The following table holds the volume per atom and density of 13 crystals of space group Cm that contain oxygen. All values come from calculations with PET-MAD-S 1.6 in UPET 0.3.1.

| crystal | volume per atom (Å³) | density (g/cm³) |
|---|---|---|
| TaNbW2S7O | 18.3 | 6.7 |
| KPTeH2O3 | 16.7 | 3.1 |
| VGaSb4O10 | 14.7 | 5.4 |
| KPH2SO3 | 14.3 | 2.2 |
| Zr2TiGeO8 | 13.2 | 4.5 |
| NbVO5 | 13.1 | 4.0 |
| SiGeN2O | 12.7 | 3.8 |
| TiNbO4 | 12.6 | 4.5 |
| Sc3InO6 | 12.3 | 4.7 |
| Ti2RuWO8 | 12.1 | 5.8 |
| MgVPO6 | 11.8 | 3.2 |
| Ta2NbWO6 | 11.3 | 10.8 |
| Sc2AlGaSiO8 | 10.4 | 4.2 |

For these crystals, knowing the density tells us little about the volume per atom. To obtain the density in g/cm³, the protocol divides the mean atomic mass in u by the volume per atom in Å³ and multiplies by 1.6605.